Below are 7 crystals that contain tin with their minimum optical phonon frequency and density, all computed with PBE using the unnamed plane-wave code.

| crystal | structure | min. optical phonon at Γ (cm⁻¹) | density (g/cm³) |
|---|---|---|---|
| Sn4PbTe4Se | I4mm | -68.5 | 6.45 |
| ZnSi2SnO7 | C2 | 21.6 | 4.55 |
| ZnSnSb2 | P-4m2 | 42.2 | 5.43 |
| Cu3Au5Sn8 | C2/m | 28.6 | 9.98 |
| SnTeO5 | Pnma | -163.4 | 4.15 |
| ZnSnP2 | P-4m2 | 79.8 | 4.40 |
| GeSn | Fmmm | 32.4 | 6.58 |

Of all entries, Cu3Au5Sn8 reaches the highest density, 9.98 g/cm³, while SnTeO5 has the lowest density, 4.15 g/cm³. A plot of minimum optical phonon frequency against density for these crystals would show scatter rather than a trend. The 3 crystals that contain zinc have a mean density of 4.79 g/cm³, the others one of 6.79 g/cm³.

Negative entries in the phonon table mark imaginary frequencies. They show that the structure is not stable as given.